I calculated the volume per atom and density of 16 crystals that contain gallium with PET-MAD-S 1.6, using UPET 0.3.1, and put the results in the table below. The average atomic mass is fixed by the formula, so it doesn't depend on the calculations.

```
crystal       structure  volume per atom (Å³)  density (g/cm³)  mean atomic mass (u)
GaAlN2           P4/mmm                 8.813             5.88                  31.2
GaN             WC type                 9.828             7.07                  41.9
Sc3AlGaN5            Cm                10.392             4.82                  30.2
Ga4GeO8            C2/m                10.877             5.63                  36.9
GaWB               Cmcm                11.498            12.73                  88.1
LaGaO3             Pnma                11.793             7.23                  51.3
TiGaNiRu           P4mm                13.394             8.60                  69.3
Y6ScGaN8           P2/m                13.660             5.78                  47.5
Zn5Ga             P-6m2                15.101             7.27                  66.1
Ga2S3              R-3c                18.150             4.31                  47.1
Ga4Sb3As2N3          Cm                20.017             5.78                  69.7
GaCuTeS      I2_12_12_1                22.732             5.35                  73.2
AlGa5As6           P3m1                22.835             5.00                  68.8
GaBSb2             P3m1                23.150             5.81                  81.0
GaInAsP              Pm                24.181             4.99                  72.6
GaHgSe2          I4/mcm                24.679             7.20                 107.1
```

As a rough trend, the entries with a larger volume per atom also have a higher mean atomic mass. I'd point to AlGa5As6 and GaWB as one exception. The volume per atom is 22.835 Å³ for AlGa5As6 and 11.498 Å³ for GaWB, while the mean atomic mass is 68.8 u for AlGa5As6 and 88.1 u for GaWB, so the mean atomic mass of AlGa5As6 is lower despite its larger volume per atom. GaHgSe2 has the largest volume per atom in the table at 24.679 Å³, and GaAlN2 has the smallest volume per atom at 8.813 Å³. Taking only the 3 crystals that contain arsenic, the average volume per atom is 22.344 Å³. The remaining crystals average 14.928 Å³.